This page collects calculated values of maximum zone-centre phonon frequency without LO shift and elastic constant C13 for 8 crystals of three elements. All calculations were carried out in the unnamed plane-wave code with PBEsol.

```
crystal	structure	max. phonon at Γ, no LO shift (cm⁻¹)	C13 (GPa)
TiSiC2	P6_3mc	791	129.93
ZrMo3N4	P-6m2	661	222.76
TaAlN	P4/nmm	635	98.70
TiAlCu	I4mm	305	111.01
AlGaBi2	I-42d	282	32.64
PdSiGe	I-4m2	228	90.10
BaZn2Ni	R3m	222	22.21
InAuSn2	P4/mmm	128	66.29
```

There is a general tendency for the maximum zone-centre phonon frequency without LO shift to increase along with the elastic constant C13, with some departures from it. The trend does not hold for ZrMo3N4 and TiSiC2. Although the elastic constant C13 of ZrMo3N4 is higher (222.76 GPa compared with 129.93 GPa), its maximum zone-centre phonon frequency without LO shift of 661 cm⁻¹ is lower than the 791 cm⁻¹ of TiSiC2. The elastic constant C13 is highest for ZrMo3N4 and lowest for BaZn2Ni, with values of 222.76 GPa and 22.21 GPa respectively.